The mean nearest-neighbour distance, minimum direct gap and ionisation energy of films that contain magnesium as calculated

The table below lists the mean nearest-neighbour distance, minimum direct gap and ionisation energy of 10 films that contain magnesium, as I calculated them with PBE in VASP.

```
crystal           crystal structure                   film  mean nearest-neighbour distance (Å)  minimum direct gap (eV)  ionisation energy (eV)
MgSnTeC(11-20)                  R3m                  3.9 Å                                 2.25                     1.30                    4.88
MgZn3SeS3(11-20)                R3m                  5.9 Å                                 2.33                     2.56                    6.03
Mg3TeSeS(11-20)                P3m1                  6.4 Å                                 2.51                     2.36                    5.60
MgCd4TeS4(100)                I-4m2                  6.4 Å                                 2.53                     1.08                    5.12
MgZnSeS(11-20)                 P3m1                 16.1 Å                                 2.41                     2.18                    5.98
MgTiO3(100)                    C2/m                 19.0 Å                                 1.87                     3.53                    7.57
Mg2ZnCdO4(110)                 P4mm                  4.4 Å                                 2.10                     1.74                    5.11
Mg3Zn2O5(100)                  C2/m                 13.1 Å                                 2.03                     0.30                    4.25
MgTaNbO6(100)                P4_2nm                  9.5 Å                                 1.92                     2.88                    7.93
MgF2(100)                         –  9 Å, F at the surface                                 1.97                     6.50                    9.51
```

The ionisation energy tends to grow with the minimum direct gap, with some exceptions. One deviation concerns MgSnTeC(11-20) and MgCd4TeS4(100): with 1.30 eV against 1.08 eV, MgSnTeC(11-20) has the larger minimum direct gap, yet its ionisation energy, 4.88 eV, is lower than the 5.12 eV of MgCd4TeS4(100). Of the crystals listed, MgF2(100) has the largest minimum direct gap (6.50 eV) and Mg3Zn2O5(100) the smallest minimum direct gap (0.30 eV).